### Table of formation energy, volume per atom, density and band gap for crystals that contain potassium

For each of 9 crystals that contain potassium, the table gives formation energy, volume per atom, density and band gap. Values are results of WC calculations carried out with SIESTA.

| crystal | structure | formation energy (eV/atom) | volume per atom (Å³) | density (g/cm³) | band gap (eV) |
|---|---|---|---|---|---|
| K3I2Br | P-3m1 | -1.826 | 40.676 | 3.1 | 3.97 |
| K4ZnBi2 | C222_1 | -0.372 | 39.452 | 3.8 | 0.43 |
| K2BrCl | R-3m | -2.083 | 33.099 | 2.4 | 4.71 |
| K2TaNbSe6 | P4/mmm | -0.835 | 26.142 | 5.2 | 0.00 |
| KInS2 | I4/mcm | -1.015 | 24.942 | 3.6 | 2.12 |
| KNaO | half-Heusler | -1.190 | 18.110 | 2.4 | 1.84 |
| RbKBi2F8 | P2/m | -2.772 | 17.372 | 5.5 | 4.51 |
| KCu3O2 | R-3m | -0.573 | 16.225 | 4.5 | 1.25 |
| K2TaNbO6 | P4/mmm | -2.788 | 12.693 | 5.9 | 1.44 |

Of the crystals listed, K2BrCl has the largest band gap, at 4.71 eV, and K2TaNbSe6 the smallest, at 0.00 eV. The formation energy and the band gap broadly move in opposite directions: a higher formation energy usually comes with a smaller band gap.

A counterexample is K3I2Br against K2TaNbO6: its formation energy is higher (-1.826 eV/atom against -2.788 eV/atom), but its band gap of 3.97 eV is larger than the 1.44 eV of K2TaNbO6. RbKBi2F8 and K2TaNbO6 have nearly the same formation energy (-2.772 eV/atom and -2.788 eV/atom) but clearly different band gaps (4.51 eV and 1.44 eV).